A computational survey of maximum zone-centre phonon frequency without LO shift, lattice parameter c and volume per atom in crystals of space group Pnnm that contain sulfur

The table lists the maximum zone-centre phonon frequency without LO shift, lattice parameter c and volume per atom of 7 crystals of space group Pnnm that contain sulfur, calculated at the PBEsol level with VASP.

| crystal | max. phonon at Γ, no LO shift (cm⁻¹) | c (Å) | volume per atom (Å³) |
|---|---|---|---|
| InS | 318 | 3.95 | 23.11 |
| GaS | 388 | 3.64 | 20.03 |
| OsS2 | 517 | 3.62 | 15.29 |
| AlS | 494 | 3.60 | 22.57 |
| RuS2 | 482 | 3.56 | 14.98 |
| LiAuS2 | 331 | 3.50 | 18.71 |
| FeS2 | 482 | 3.35 | 13.01 |

With some exceptions, the crystals with a larger lattice parameter c also show a larger volume per atom. This tendency is not without exceptions. Although GaS has the larger lattice parameter c (3.64 Å against 3.60 Å for AlS), its volume per atom of 20.03 Å³ is smaller than that of AlS, 22.57 Å³.

In the series AlS 3.60 Å, GaS 3.64 Å, InS 3.95 Å, where a single element is replaced by the next member of its group, the lattice parameter c increases at every step. Among the crystals considered, InS has the largest lattice parameter c (3.95 Å), while FeS2 has the smallest (3.35 Å). The comparison of OsS2 with AlS is instructive: the lattice parameter c is practically equal (3.62 Å versus 3.60 Å), while the volume per atom differs clearly (15.29 Å³ versus 22.57 Å³).